## Computed effective electron mass and band gap for crystals of three elements

In a series of GPAW 26.7.0 calculations with RPBE, the effective electron mass and band gap were determined for 12 crystals of three elements, and the table summarizes the outcome. All calculations start from crystal structures that had been relaxed beforehand with PBE. The mean atomic mass listed for each crystal follows from its formula alone and does not come from the calculations.

| crystal | structure | electron mass (mₑ) | band gap (eV) | mean atomic mass (u) |
|---|---|---|---|---|
| ZrSiC2 | P3m1 | 0.922 | 0.5 | 35.83 |
| SnSiO4 | C2 | 0.573 | 2.6 | 35.13 |
| LiNbO3 | R-3c | 0.597 | 2.5 | 29.57 |
| GaSbSe3 | Cc | 0.570 | 1.2 | 85.68 |
| YAlO3 | R32 | 0.503 | 4.3 | 32.78 |
| NbNO | I4_1md | 0.409 | 1.2 | 40.97 |
| AlInO3 | R32 | 0.259 | 2.4 | 37.96 |
| Al3InO6 | Cm | 0.346 | 2.6 | 29.18 |
| MgSeO | R3 | 0.890 | 1.5 | 39.76 |
| MgZn2O3 | P3m1 | 0.219 | 1.3 | 33.84 |
| GeSnO3 | Amm2 | 0.357 | 1.1 | 47.87 |
| GaAlAs2 | R3m | 0.056 | 0.8 | 61.64 |

The calculated effective electron mass reaches its largest value for ZrSiC2, namely 0.922 mₑ, and its smallest for GaAlAs2, namely 0.056 mₑ. Comparing the mean atomic mass with the effective electron mass, we find no consistent pattern in these data.